The unnamed code was used with PBEsol to calculate the change in volume per atom, distance to the site's neighbours and density of states near the Fermi level of 9 point defects in crystals that contain germanium. The table gives the results.

```
crystal    crystal structure                      defect  change in volume (%)  mean distance to neighbours (Å)  DOS within 0.4 eV of the Fermi level (states/eV per atom)
Si3Ge3SnC               Pmm2                    8.33% Al                   0.4                            2.162                                                      0.176
Si2Ge3C                 P3m1  Ga-doped, cell of 54 atoms                   0.0                            2.327                                                      0.111
Si4Ge5Sn                 R3m  Ga-doped, cell of 40 atoms                   0.2                            2.423                                                      0.091
CoPtSiGe              Pmc2_1  Fe-doped, cell of 32 atoms                   0.0                            2.542                                                      0.333
NiPdGe2               P2_1/m                    12.5% Ga                  −0.3                            2.590                                                      0.310
WMoSi2Ge2               Amm2  Mn-doped, cell of 36 atoms                  −0.9                            2.615                                                      0.223
SiGe2Sn                 P3m1  Sb-doped, cell of 32 atoms                   2.3                            2.666                                                      0.245
Si5Ge6Pb                P3m1  Bi-doped, cell of 36 atoms                   1.8                            2.859                                                      0.276
Ge2Sn3                    Cm                    8.33% Si                  −0.4                            2.908                                                      0.442
```

For Ge2Sn3 with 8.33% Si, the density of states near the Fermi level is 0.442 states/eV per atom. No other crystal here reaches that. At the other end stands Ga-doped Si4Ge5Sn, with 0.091 states/eV per atom. The density of states near the Fermi level tends to follow the distance to the site's neighbours. It is mostly higher where the distance to the site's neighbours is larger. Sb-doped SiGe2Sn and Fe-doped CoPtSiGe break the tendency. With 2.666 Å, the distance to the site's neighbours of Sb-doped SiGe2Sn is larger than the 2.542 Å of Fe-doped CoPtSiGe. Its density of states near the Fermi level, 0.245 states/eV per atom, is lower than the 0.333 states/eV per atom of Fe-doped CoPtSiGe. Another counterexample is Ga-doped Si4Ge5Sn compared with Si3Ge3SnC with 8.33% Al. Ga-doped Si4Ge5Sn has the larger distance to the site's neighbours (2.423 Å vs. 2.162 Å). Its density of states near the Fermi level is lower (0.091 states/eV per atom vs. 0.176 states/eV per atom).